Using VASP 6.6.1, the densities of states near the Fermi level were calculated at the LAK level for 8 crystals that contain silver, and the values are summarised in the following table. The structures were not relaxed in this step but had already been optimised with PBE. Mean atomic masses were computed from the chemical formulae and do not depend on the calculations.

| crystal | structure | mean atomic mass (u) | DOS within 0.2 eV of the Fermi level (states/eV per atom) |
|---|---|---|---|
| TmAg2B2C | I4/mmm | 70 | 0.86 |
| CoCu2Ag | Pmmm | 73 | 0.39 |
| MgAg2 | Cmcm | 80 | 0.31 |
| MgAg3 | Cmmm | 87 | 0.26 |
| Mg2AgAu | Heusler | 88 | 0.26 |
| Ag6SeC | P-6m2 | 92 | 0.23 |
| In3NiAg | P3m1 | 102 | 0.24 |
| Ag5PdSn2 | Pmm2 | 110 | 0.28 |

At 0.86 states/eV per atom, the density of states near the Fermi level of TmAg2B2C is the highest in the set. The lowest value, 0.23 states/eV per atom, belongs to Ag6SeC. In general, the mean atomic mass tends to be lower where the density of states near the Fermi level is higher. The comparison of Ag5PdSn2 with Ag6SeC runs counter to this trend. Although Ag5PdSn2 has the higher density of states near the Fermi level of the two (0.28 states/eV per atom against 0.23 states/eV per atom), its mean atomic mass is higher (110 u against 92 u).